**Elastic constant C33 and shear modulus of crystals of space group P3m1**

Let's look at 13 crystals of space group P3m1. We use UPET with PET-OMAD-S to calculate their elastic constant C33 and shear modulus, and the table sums them up.

```
crystal      C33 (GPa)  shear modulus (GPa)
Al2GaAs2N          182                 32.9
Cu4SeS3            131                 15.4
HfMo2CN2           398                 98.8
MoGeC2             378                 43.2
Ta2V3MoC6          471                167.9
Ga2InBiP2          108                 24.6
Si3GeC2            206                 51.7
AlGa2In3N6         305                 68.0
CdSn2Se2S           78                 21.0
MgCd2S3             91                 16.6
Ga3As2N            173                 36.2
Mg3Cd3Se2S4         86                 15.8
BaSrHgSb2           50                 15.2
```

The table shows a clear tendency. Crystals whose elastic constant C33 is higher mostly have a shear modulus that is higher too. One exception shows up with Cu4SeS3 and CdSn2Se2S: Cu4SeS3 has the higher elastic constant C33 (131 GPa against 78 GPa), and still its shear modulus is lower, 15.4 GPa against 21.0 GPa. The 3 crystals that contain molybdenum have a mean elastic constant C33 of 416 GPa, and the others have one of 141 GPa.

These results leave open whether every crystal in the list can be made, and some of them exist only on paper.